Below are the work function, density of states near the Fermi level, mean nearest-neighbour distance and surface energy of 8 films with (100) faces. All values were calculated at the PBEsol level with VASP.

```
crystal           crystal structure    film  work function (eV)  DOS within 0.2 eV of the Fermi level (states/eV per atom)  mean nearest-neighbour distance (Å)  surface energy (J/m²)
Si9C(100)                      Imm2   7.3 Å                 4.9                                                       0.26                                2.138                    1.4
PdPtSi2(100)                 Pmn2_1   7.1 Å                 4.9                                                       0.38                                2.376                    1.7
Ni3Mo(100)                     Pmmn   8.4 Å                 5.1                                                       0.90                                2.455                    2.6
Al4Ni3Pt(100)                  Cmmm  14.6 Å                 4.3                                                       0.44                                2.472                    2.3
Al6Co2RhRu3(100)               P2/m  12.4 Å                 4.9                                                       0.72                                2.502                    2.6
Nb3V(100)                      Pmma   9.6 Å                 3.7                                                       1.10                                2.622                    2.5
CaSi(100)                      Cmcm   4.5 Å                 3.1                                                       1.17                                2.646                    1.1
TiPt(100)                      Pmma  13.7 Å                 4.2                                                       0.98                                2.658                    2.1
```

The highest density of states near the Fermi level in the table belongs to CaSi(100) (1.17 states/eV per atom), and the lowest to Si9C(100) (0.26 states/eV per atom). There is a general tendency for the mean nearest-neighbour distance to be larger in crystals whose density of states near the Fermi level is higher, with some departures. Compare Ni3Mo(100) with Al4Ni3Pt(100). The density of states near the Fermi level is 0.90 states/eV per atom for Ni3Mo(100) and 0.44 states/eV per atom for Al4Ni3Pt(100), so it is higher for Ni3Mo(100), yet the mean nearest-neighbour distance of Ni3Mo(100), 2.455 Å, is smaller than the 2.472 Å of Al4Ni3Pt(100).